Outward shift of the neighbours, defect formation energy and maximum shift of a host atom for point defects in crystals that contain silicon

For 20 point defects in crystals that contain silicon I ran PET-OMat-S+D3(BJ) calculations in UPET. The table gives the resulting outward shift of the neighbours, defect formation energy and maximum shift of a host atom.

```
crystal,crystal structure,defect,mean outward shift of neighbours (Å),defect formation energy (eV),max. shift of a host atom (Å)
LaNbSi2O8,I-4m2,"Si vacancy (site 1 of 2), cell of 35 atoms",0.40,11.549,0.973
Si3N4,I-43d,"Si-on-N antisite, cell of 28 atoms",0.29,9.638,0.307
Si5GeN8,I-4,"Si vacancy (site 1 of 2), cell of 27 atoms",0.11,10.514,0.202
Si9Ge3N16,P1,"Ge-on-Si antisite (site 9 of 9), cell of 28 atoms",0.08,2.591,0.095
ZnSiAs2,I-42d,"Zn-on-Si antisite, −1% biaxial strain in the (001) plane, cell of 32 atoms",0.05,0.889,0.118
SiGeO4,I4_1md,"Ge vacancy, cell of 47 atoms",0.05,11.480,0.129
MgSiN2,Pna2_1,"N vacancy (site 1 of 2), cell of 31 atoms",0.04,4.820,0.050
SiSnC2,P3m1,"Sn vacancy (site 1 of 2), cell of 31 atoms",0.02,5.298,0.151
V6PtSi,Pm-3,"V-on-Si antisite, cell of 32 atoms",0.01,1.699,0.010
ZnAl6SiN8,Pm,"N vacancy (site 5 of 6), cell of 31 atoms",-0.03,5.227,0.060
SiGe5N8,Cc,"N vacancy (site 2 of 8), cell of 27 atoms",-0.03,3.531,0.183
CoSi,P2_13,"Co vacancy, cell of 31 atoms",-0.04,1.852,0.108
ZnSiN2,P3m1,"N vacancy (next to 3 Si and 1 Zn), cell of 35 atoms",-0.05,4.580,0.185
RuSi,P2_13,"Ru vacancy, cell of 31 atoms",-0.07,0.310,0.174
Si3SnC4,P3m1,"Sn vacancy, −1.5% biaxial strain in the (0001) plane, cell of 31 atoms",-0.07,3.750,0.191
SiGe3O8,P2/m,"Si-on-Ge antisite (site 1 of 2), cell of 48 atoms",-0.08,-2.872,0.089
CrSiTe3,–,"Cr-on-Si antisite, sheet, cell of 30 atoms",-0.09,1.272,0.558
SiGeSnN4,P2_1/m,"Si-on-Ge antisite, cell of 28 atoms",-0.09,-2.343,0.103
HfSiC2,R3m,"Si-on-Hf antisite, cell of 28 atoms",-0.19,-0.128,0.231
Si2GeSn3N8,Pm,"Si-on-Sn antisite (site 2 of 3), cell of 28 atoms",-0.24,-2.670,0.320
```

The defect formation energy does not track the maximum shift of a host atom here, as far as I can see. The maximum shift of a host atom is largest for the Si vacancy in LaNbSi2O8, with 0.973 Å, and smallest for the V-on-Si antisite in V6PtSi, with 0.010 Å. All defects here are neutral. Their energies refer to exchange of atoms with the pure elements.